Below are the mean nearest-neighbour distance and Fermi velocity of 9 crystals of space group P-3m1. The values come from AM05 calculations done in Quantum ESPRESSO, not from measurement.

```
crystal,mean nearest-neighbour distance (Å),mean Fermi velocity (×10⁵ m/s)
Al2CuAg,2.506,10.0
Al2CuAu,2.509,9.7
Al2CuPt,2.527,8.6
Al2CuPd,2.503,8.2
HfTaN2,2.234,5.0
TaNbN2,2.211,4.5
TiTaN2,2.158,3.6
FeNi2Pt,2.482,3.0
FeCoNi2,2.450,3.0
```

The largest mean nearest-neighbour distance belongs to Al2CuPt, at 2.527 Å. The smallest belongs to TiTaN2, at 2.158 Å. As a rule, the mean nearest-neighbour distance tends to be larger where the Fermi velocity is higher. Compare TaNbN2 and FeNi2Pt: TaNbN2 has a higher Fermi velocity, 4.5 ×10⁵ m/s against 3.0 ×10⁵ m/s, and still its mean nearest-neighbour distance of 2.211 Å is smaller than the 2.482 Å of FeNi2Pt.